# Crystals that contain hydrogen, calculated minimum optical phonon frequency and elastic constant C12

Below are the minimum optical phonon frequency and elastic constant C12 of 13 crystals that contain hydrogen, as calculated using PET-OMat-S+D3(BJ) in UPET 0.3.1.

| crystal | min. optical phonon at Γ (cm⁻¹) | C12 (GPa) |
|---|---|---|
| Na3HI2 (P4/mmm) | -148.62 | 8.9 |
| CaReH9 (P6_3/mmc) | -36.04 | 18.5 |
| SrReH9 (P6_3/mmc) | 61.93 | 2.9 |
| CsRbMnH6 (F-43m) | 64.19 | 10.6 |
| Sr2CaGa3Si3H3 (R3) | 99.35 | 36.5 |
| K5PH2 (P4/mmm) | 58.33 | 4.2 |
| CsKMnH6 (F-43m) | 76.09 | 10.7 |
| K3HI2 (P4/mmm) | -82.55 | 11.1 |
| CaH2 (fluorite) | 727.87 | 24.1 |
| Li2HCl (R-3m) | 225.78 | 28.6 |
| Rb5PH2 (P4/mmm) | 28.82 | 3.5 |
| Li5PH2 (P4/mmm) | 253.54 | 3.1 |
| Na5PH2 (P4/mmm) | 104.94 | 5.9 |

For minimum optical phonon frequency, the extremes are CaH2 at 727.87 cm⁻¹ and Na3HI2 at -148.62 cm⁻¹, the former being the highest and the latter the lowest in the table. The minimum optical phonon frequency shows no clear dependence on the elastic constant C12 in these results. Averaged over the 3 crystals that contain calcium, the minimum optical phonon frequency is 263.73 cm⁻¹. For the others the mean is 64.25 cm⁻¹.

Where the table gives a phonon frequency below zero, this is an imaginary frequency, and the structure cannot be regarded as stable in this form. These results say nothing about whether every crystal listed can be synthesised. Some are known only from calculation.